### Results for crystals of space group Pmmn: formation energy and mean nearest-neighbour distance

The table lists the formation energy and mean nearest-neighbour distance of 12 crystals of space group Pmmn, calculated with r2SCAN in VASP.

```
crystal    formation energy (eV/atom)  mean nearest-neighbour distance (Å)
TaNi3                         -0.3307                               2.5050
ScTaZnAs                      -0.4104                               2.6068
LiV2O5                        -2.5699                               1.7775
CsRbO2                        -1.1663                               2.2008
PtRu5                          0.0114                               2.6297
Cs3AgGe4                      -0.2744                               2.9621
ZrTiC2                        -0.9881                               2.2225
TiSiGe2O8                     -2.4526                               1.8327
BaSrO4                        -2.1283                               1.8757
VNi3                          -0.2192                               2.4598
NbNi3                         -0.2879                               2.5054
ZrHfN2                        -1.9991                               2.2607
```

The highest formation energy in the table belongs to PtRu5, at 0.0114 eV/atom, and the lowest to LiV2O5, at -2.5699 eV/atom. The formation energy and the mean nearest-neighbour distance mostly rise together across the table. Compare VNi3 with ScTaZnAs: the formation energy is -0.2192 eV/atom against -0.4104 eV/atom, while the mean nearest-neighbour distance is 2.4598 Å against 2.6068 Å, so VNi3 has the smaller mean nearest-neighbour distance despite the higher formation energy. In the series VNi3 -0.2192 eV/atom, NbNi3 -0.2879 eV/atom, TaNi3 -0.3307 eV/atom, one element moves down a group, and the formation energy falls at each step.